Table of volume per atom, band gap and effective electron mass for crystals that contain rubidium

Below, the volume per atom, band gap and effective electron mass are listed for 15 crystals that contain rubidium. These values were obtained from calculations with r2SCAN in VASP. The mean atomic mass in the table was not calculated but follows from the formula of each crystal.

| crystal | structure | volume per atom (Å³) | band gap (eV) | electron mass (mₑ) | mean atomic mass (u) |
|---|---|---|---|---|---|
| RbHf2GaO6 | P4/mmm | 14.4 | 2.2 | 0.476 | 60.8 |
| Rb2NaRhF6 | Fm-3m | 15.1 | 2.6 | 2.064 | 41.1 |
| RbSn2Sb3O12 | R-3 | 16.7 | 2.4 | 0.388 | 48.9 |
| RbTiCuN2 | P-4m2 | 16.7 | 1.0 | 0.443 | 45.0 |
| RbNaO2 | Pmmn | 17.3 | 2.3 | 0.884 | 35.1 |
| RbKCa2F6 | Fm-3m | 17.5 | 7.2 | 0.535 | 31.9 |
| RbLiH2 | P4/mmm | 19.7 | 2.4 | 0.598 | 23.6 |
| RbIn2MoF6 | Fm-3m | 19.9 | 0.6 | 0.521 | 52.5 |
| Rb2KAsCl6 | Fm-3m | 31.7 | 3.7 | 0.680 | 49.8 |
| RbKSe3 | Cmc2_1 | 32.6 | 1.0 | 0.508 | 72.3 |
| CsRbGe2Cl6 | Pm | 32.7 | 4.1 | 1.381 | 57.6 |
| Rb3BrO | Pm-3m | 33.1 | 0.8 | 0.358 | 70.5 |
| RbPbCl3 | cubic perovskite | 36.0 | 2.5 | 0.280 | 79.8 |
| Rb2Au2I3Cl3 | P1 | 36.1 | 0.4 | 0.153 | 105.2 |
| RbI | rock salt | 50.8 | 4.4 | 0.348 | 106.2 |

The effective electron mass ranges from 0.153 mₑ for Rb2Au2I3Cl3 to 2.064 mₑ for Rb2NaRhF6. A tendency can be seen for the mean atomic mass to be lower where the effective electron mass is larger. An exception is seen with CsRbGe2Cl6 and RbTiCuN2: CsRbGe2Cl6 has the larger effective electron mass (1.381 mₑ against 0.443 mₑ), yet its mean atomic mass (57.6 u) is higher than that of RbTiCuN2 (45.0 u). Averaged over the 3 crystals that contain fluorine, the effective electron mass comes to 1.040 mₑ. The other crystals give a mean of 0.541 mₑ.